### Table of electron affinity, band gap and ionisation energy for films with (110) faces

The table lists 14 films with (110) faces together with their electron affinity, band gap and ionisation energy, as calculated with HSE06 in VASP. Before these calculations, we relaxed all structures with PBEsol.

| crystal | crystal structure | film | electron affinity (eV) | band gap (eV) | ionisation energy (eV) |
|---|---|---|---|---|---|
| LiH(110) | rock salt | 9.9 Å | 1.0 | 3.9 | 4.92 |
| YbH2(110) | Pnma | 4.4 Å | 1.3 | 3.8 | 5.09 |
| RbI(110) | CsCl type | 18.5 Å | 1.4 | 4.2 | 5.63 |
| SrTe(110) | – | 9 Å, Sr at the surface | 2.2 | 2.5 | 4.71 |
| ZnS(110) | zinc blende | 9.5 Å | 3.1 | 3.7 | 6.73 |
| BN(110) | zinc blende | 5.1 Å | 3.4 | 4.0 | 7.41 |
| CuCl(110) | zinc blende | 11.2 Å | 3.5 | 3.1 | 6.63 |
| GeSn(110) | zinc blende | 10.8 Å, H-capped | 3.6 | 1.2 | 4.75 |
| HgTe(110) | zinc blende | 6.9 Å | 3.9 | 1.4 | 5.29 |
| InAlN2(110) | I-42d | 6.6 Å | 3.9 | 2.1 | 5.97 |
| GaAs(110) | zinc blende | 10.0 Å | 4.0 | 1.4 | 5.32 |
| AgCl(110) | rock salt | 15.4 Å | 4.1 | 2.4 | 6.49 |
| Sb4Te3Se3(110) | P-1 | 7.0 Å | 4.1 | 1.2 | 5.30 |
| InN(110) | zinc blende | 5.3 Å | 4.4 | 1.4 | 5.80 |

Where the band gap is larger, the electron affinity is usually smaller. A case that breaks the pattern is AgCl(110) next to GeSn(110). Its band gap is larger, 2.4 eV compared with 1.2 eV, and still its electron affinity is larger, 4.1 eV compared with 3.6 eV. For the 3 crystals that contain tellurium, the band gap comes to 1.7 eV on average, against 2.8 eV for the remaining ones.